Calculated formation energy, minimum direct gap and mean nearest-neighbour distance for crystals that contain caesium

This table covers formation energy, minimum direct gap and mean nearest-neighbour distance for 12 crystals that contain caesium. The numbers come from calculations. They were run in VASP with r2SCAN.

| crystal | formation energy (eV/atom) | minimum direct gap (eV) | mean nearest-neighbour distance (Å) |
|---|---|---|---|
| Cs2LiLaCl6 (Fm-3m) | -2.459 | 5.2 | 2.842 |
| Cs2IBr (P4/mmm) | -2.002 | 4.5 | 3.838 |
| Cs2TaAgS4 (Fddd) | -1.277 | 3.0 | 2.648 |
| Cs2GePbO4 (C2) | -1.638 | 2.9 | 2.163 |
| CsZnCl3 (cubic perovskite) | -1.711 | 2.3 | 2.713 |
| Cs6Br4O (R-3c) | -1.877 | 2.3 | 3.174 |
| Cs2SnBr6 (Fm-3m) | -1.572 | 1.8 | 2.908 |
| CsPbIBr2 (Amm2) | -1.499 | 1.8 | 3.249 |
| Cs3As (Fm-3m) | -0.392 | 1.5 | 3.837 |
| CsInI4 (Cmmm) | -1.085 | 1.5 | 3.051 |
| CsRbSnI5Cl (Imm2) | -1.281 | 0.6 | 3.051 |
| Cs5Sr2Bi3 (I4/mmm) | -0.704 | 0.3 | 3.798 |

There is an inverse trend here. Where the formation energy is higher, the minimum direct gap is mostly smaller. An exception is Cs2TaAgS4 compared with Cs2SnBr6. Its formation energy is higher: -1.277 eV/atom versus -1.572 eV/atom. Its minimum direct gap is larger: 3.0 eV versus 1.8 eV. Cs2LiLaCl6 has the largest minimum direct gap in the table, at 5.2 eV. Cs5Sr2Bi3 has the smallest, at 0.3 eV.